**Minimum direct gap, electron affinity and ionisation energy of films with (100) faces**

We calculated the minimum direct gap, electron affinity and ionisation energy of 12 films with (100) faces at the LDA level with VASP. The values are listed in the table below. Structural relaxation had been carried out with PBEsol before the present calculations.

<table>
<tr><th>crystal</th><th>crystal structure</th><th>film</th><th>minimum direct gap (eV)</th><th>electron affinity (eV)</th><th>ionisation energy (eV)</th></tr>
<tr><td>Al3As2P(100)</td><td>I-4m2</td><td>7.9 Å</td><td>1.5</td><td>4.6</td><td>5.6</td></tr>
<tr><td>AlIn2P3(100)</td><td>I-4m2</td><td>4.1 Å</td><td>1.8</td><td>4.0</td><td>5.7</td></tr>
<tr><td>AlGaO3(100)</td><td>C2/m</td><td>11.7 Å</td><td>3.1</td><td>4.1</td><td>7.1</td></tr>
<tr><td>GaIn2As3(100)</td><td>I-4m2</td><td>4.2 Å</td><td>1.0</td><td>4.2</td><td>5.2</td></tr>
<tr><td>Ga3AsP2(100)</td><td>I-4m2</td><td>5.8 Å</td><td>0.7</td><td>5.2</td><td>5.4</td></tr>
<tr><td>RbLiSe(100)</td><td>P4/nmm</td><td>16.0 Å</td><td>2.1</td><td>2.2</td><td>4.2</td></tr>
<tr><td>LaNbSi2O8(100)</td><td>I-4m2</td><td>10.3 Å</td><td>2.5</td><td>4.8</td><td>7.3</td></tr>
<tr><td>Al5As4P(100)</td><td>Imm2</td><td>8.0 Å</td><td>1.2</td><td>4.5</td><td>5.6</td></tr>
<tr><td>Al2O3(100)</td><td>C2/m</td><td>11.5 Å</td><td>4.5</td><td>2.9</td><td>7.3</td></tr>
<tr><td>GeSn(100)</td><td>Pmma</td><td>6.5 Å, H-capped</td><td>1.2</td><td>3.9</td><td>4.7</td></tr>
<tr><td>BaCdAsF(100)</td><td>P4/nmm</td><td>10.9 Å</td><td>0.9</td><td>3.0</td><td>3.8</td></tr>
<tr><td>Sc2GeTe2Se2(100)</td><td>Imm2</td><td>8.4 Å</td><td>0.5</td><td>4.4</td><td>4.8</td></tr>
</table>

Across the table, the minimum direct gap is largest for Al2O3(100) (4.5 eV) and smallest for Sc2GeTe2Se2(100) (0.5 eV). In most cases, a crystal whose ionisation energy is higher also has a minimum direct gap that is larger. The trend does not hold for Ga3AsP2(100) and RbLiSe(100). The ionisation energy is higher for Ga3AsP2(100) (5.4 eV) than for RbLiSe(100) (4.2 eV), but the minimum direct gap of Ga3AsP2(100), 0.7 eV, is smaller than the 2.1 eV of RbLiSe(100). Another such case involves Sc2GeTe2Se2(100) and BaCdAsF(100). Here Sc2GeTe2Se2(100) has the higher ionisation energy (4.8 eV versus 3.8 eV), whereas its minimum direct gap (0.5 eV) is smaller than that of BaCdAsF(100) (0.9 eV). A mean minimum direct gap of 3.4 eV is found for the 3 crystals that contain oxygen, and a mean of 1.2 eV for all others.